## Computed density of states near the Fermi level and net spin moment per atom across crystals of four elements

All values below come from PBE calculations in GPAW and give the density of states near the Fermi level and net spin moment per atom of 16 crystals of four elements.

```
crystal             DOS within 0.2 eV of the Fermi level (states/eV per atom)  net moment per atom (μB)
TiCoCuPd (P4mm)                                                          0.45                       0.1
VInSi2S2 (P4mm)                                                          0.48                       0.1
SrCaVO4 (I4mm)                                                           0.32                       0.1
HfV3Si3Ge (Pm)                                                           0.85                       0.1
Li2TiCoAs2 (P-4m2)                                                       0.41                       0.1
Ti2BiSbO6 (Cm)                                                           0.32                       0.2
Sr2ZrFeO6 (Fm-3m)                                                        0.37                       0.2
NaNiCuS2 (P3m1)                                                          0.85                       0.2
VCrCl2F6 (Fm-3m)                                                         1.20                       0.3
Sr2MnPtO6 (P4/mmm)                                                       0.55                       0.3
CaRu2PbO6 (I-42m)                                                        0.57                       0.3
NaLaRu2O6 (I-42m)                                                        0.54                       0.4
SrCaRu2O6 (P4/mmm)                                                       0.42                       0.4
FeSbAsS (P4/nmm)                                                         0.61                       0.5
Fe2NiPtB2 (Fmm2)                                                         0.70                       0.7
MnFeSb2O6 (Cm)                                                           0.35                       0.8
```

Knowing the net spin moment per atom of a crystal here says little about its density of states near the Fermi level. The 8 crystals that contain oxygen have a mean density of states near the Fermi level of 0.43 states/eV per atom, the rest 0.69 states/eV per atom.